Formation energy and density across crystals that contain silicon

Let's start with the table. It has 10 crystals that contain silicon, and the formation energy and density for each come from calculations with PBEsol in the unnamed code.

| crystal | formation energy (eV/atom) | density (g/cm³) |
|---|---|---|
| Sc2Al2SiC2 (R3m) | 0.1201 | 2.91 |
| Ta2WSi3 (Cmcm) | 0.1155 | 10.94 |
| PtWSi (Pnma) | -0.3431 | 15.76 |
| CdCu2SiS4 (Ama2) | -0.4126 | 4.25 |
| Ni3RuSiGe (Pmn2_1) | -0.4516 | 8.95 |
| CaIrSi3 (I4mm) | -0.6837 | 6.15 |
| Rh2SiGe (P2_1/c) | -0.7416 | 8.93 |
| Ti2PtSi2 (P4/mbm) | -0.9698 | 7.96 |
| SiSn2PbO8 (P2) | -1.6720 | 7.42 |
| Li4Mg2SiGeO8 (Pm) | -2.4349 | 3.02 |

Among these crystals, PtWSi has the highest density, 15.76 g/cm³, while Sc2Al2SiC2 has the lowest, 2.91 g/cm³. Formation energy and density don't seem to be connected in any clear way for these crystals.